Calculations with BEEF-vdW in VASP gave effective hole mass, volume per atom and effective electron mass for 13 crystals that contain selenium, as tabulated below.

```
crystal,hole mass (mₑ),volume per atom (Å³),electron mass (mₑ)
Mg2AlAgSe4 (I-42m),1.668,26.502,0.18
Cd2Pb2Te3Se (P3m1),1.008,41.189,0.24
TiZnCu2Se2S2 (Fmm2),0.978,21.348,1.20
MgAg2SiSe4 (I-42m),0.855,26.458,0.13
Y2Si2Se7 (C2/m),0.542,29.127,0.32
Al2CuPSe2 (I-4m2),0.503,22.035,0.20
BaYSe2F (P4/mmm),0.491,27.970,0.37
Al4Cu2AsPSe4 (C222),0.434,22.531,0.16
MgZnTeSe (Cc),0.371,28.872,0.14
Al2CuAsSe2 (I-4m2),0.358,23.044,0.13
MgCu2SiSe4 (I-42m),0.354,23.052,0.12
MgCuAgSiSe4 (I-4),0.338,24.665,0.12
Zn2TeSe (I-42d),0.207,27.010,0.08
```

Across these crystals, volume per atom and effective hole mass vary without a clear connection. The 3 crystals that contain tellurium have a mean volume per atom of 32.357 Å³. The others average 24.673 Å³.